We used CP2K 2026.2 with revPBE+D3(BJ) to calculate the mean nearest-neighbour distance and band gap of 14 crystals that contain calcium. The table shows what came out.

| crystal | mean nearest-neighbour distance (Å) | band gap (eV) |
|---|---|---|
| SrCa (P4/mmm) | 4.03 | 0.00 |
| SrCa (Pmmn) | 3.93 | 0.00 |
| CaBi2 (Cmcm) | 3.24 | 0.00 |
| SrCaTe2 (P4/mmm) | 3.21 | 1.62 |
| Ba3Ca3GaBiO2 (P-4m2) | 2.72 | 0.00 |
| Ca4BiSbO (I4mm) | 2.67 | 0.84 |
| Ca3PbO (Pm-3m) | 2.61 | 0.00 |
| Ca4SbPO (I4mm) | 2.57 | 1.17 |
| Ca5CdO6 (P2/m) | 2.38 | 3.07 |
| Ca5ZnO6 (P2/m) | 2.33 | 3.37 |
| Na2CaOF2 (P4/mmm) | 2.31 | 2.45 |
| CaAlSiH (P3m1) | 2.05 | 0.28 |
| CaSeO4 (F-43m) | 1.91 | 2.78 |
| KCaCO3F (P-6m2) | 1.78 | 4.70 |

The 9 crystals that contain oxygen have a mean band gap of 2.04 eV, compared with 0.38 eV for the others. In general, the mean nearest-neighbour distance goes down as the band gap goes up, although not in every case. This does not hold for SrCaTe2 and Ca3PbO, though: the band gap of SrCaTe2 is larger (1.62 eV compared with 0.00 eV), yet its mean nearest-neighbour distance is larger than that of Ca3PbO (3.21 Å compared with 2.61 Å).